Outward shift of the neighbours and defect formation energy of point defects in crystals that contain indium

What follows is a table of outward shift of the neighbours and defect formation energy for 6 point defects in crystals that contain indium, computed with PET-OMAD-S+D3(BJ) in UPET 0.3.1.

| crystal | crystal structure | defect | mean outward shift of neighbours (Å) | defect formation energy (eV) |
|---|---|---|---|---|
| GaInS2 | P-3m1 | Ga-on-In antisite, +0.75% biaxial strain in the (0001) plane, cell of 32 atoms | -0.1 | -0.3 |
| ScInN2 | R-3m | N vacancy (next to 6 In), cell of 31 atoms | 0.0 | 1.5 |
| InAlSb2 | I-42d | In-on-Sb antisite, cell of 32 atoms | 0.0 | 1.8 |
| Al2In3As2P3 | Cm | P-on-In antisite (site 2 of 3), cell of 30 atoms | -0.2 | 1.9 |
| InAgSe2 | I-42d | In vacancy, cell of 31 atoms | -0.4 | 3.2 |
| In2AsP | Pmm2 | In vacancy (site 1 of 6), cell of 23 atoms | -0.6 | 3.4 |

As a rough guide, the crystals whose outward shift of the neighbours is larger are mostly the ones whose defect formation energy is lower. An example that does not fit is the In-on-Sb antisite in InAlSb2, whose outward shift of the neighbours of 0.0 Å is larger than the -0.1 Å of the Ga-on-In antisite in GaInS2, while its defect formation energy, at 1.8 eV, is higher than the -0.3 eV of the Ga-on-In antisite in GaInS2. The In vacancy in In2AsP has the highest defect formation energy in the table, at 3.4 eV. The lowest defect formation energy belongs to the Ga-on-In antisite in GaInS2, at -0.3 eV.

Each defect is neutral, and its energy is counted relative to the pure elements for any atoms added or removed.